Point defects in crystals that contain carbon, calculated gap between filled and empty levels and maximum atomic spin moment

For 6 point defects in crystals that contain carbon, the table lists gap between filled and empty levels and maximum atomic spin moment as calculated at the WC level in SIESTA. The geometries come from a prior relaxation with PBEsol.

```
crystal  crystal structure                                                                 defect  gap between filled and empty levels (eV)  max. spin moment of an atom (μB)
In2CS                 P3m1     Ti-doped, +1% biaxial strain in the (0001) plane, cell of 36 atoms                                      0.00                             0.727
SiC                   Imm2    Si vacancy, −3% biaxial strain in the (110) plane, cell of 31 atoms                                      0.00                             0.410
Si4SnC5                I-4                                           Si vacancy, cell of 29 atoms                                      0.00                             0.464
CsBC7                 Amm2                                            B vacancy, cell of 35 atoms                                      0.50                             0.437
CaCN2                 R-3m  C vacancy, −0.5% biaxial strain in the (0001) plane, cell of 31 atoms                                      0.92                             0.810
CaCO3                 R-3c                                      Li interstitial, cell of 41 atoms                                      1.23                             0.439
```

The maximum atomic spin moment is largest for the C vacancy in CaCN2 and smallest for the Si vacancy in SiC. Sorting by maximum atomic spin moment does not bring the gap between filled and empty levels into any clear order. Although the maximum atomic spin moment of the B vacancy in CsBC7 (0.437 μB) is close to that of the Li interstitial in CaCO3 (0.439 μB), their values of gap between filled and empty levels, 0.50 eV and 1.23 eV, are well separated.